**Calculated band gaps of crystals that contain sodium**

In the following table I have gathered the band gaps of 9 crystals that contain sodium, which were obtained from HSE06 calculations carried out in VASP. These calculations start from crystal structures which had been relaxed with r2SCAN beforehand. Unlike the other columns, the mean atomic mass was not calculated but taken from the formula of each crystal.

```
crystal    structure  mean atomic mass (u)  band gap (eV)
NaPbSb        P4/nmm                 117.3            0.0
NaI        rock salt                  74.9            4.7
Na2IBr        P4/mmm                  63.2            4.9
NaZr2BiO6         R3                  51.0            4.4
Na2Mg2SbP       P4mm                  41.2            1.5
NaIO3            R3m                  39.6            3.3
NaSbO3           R-3                  38.5            4.6
NaAsCO           R3m                  31.5            3.6
NaV2O5          Pmmn                  25.6            1.2
```

Of all the crystals in the table, Na2IBr has the largest band gap at 4.9 eV, while NaPbSb has the smallest band gap at 0.0 eV. The mean atomic mass does not follow the band gap in any obvious pattern across this set of crystals. Among the 3 crystals that contain iodine, the band gap averages 4.3 eV, whereas the other crystals average 2.5 eV. These calculations cannot tell whether every one of these crystals can be produced, and some of them are known only as hypothetical structures.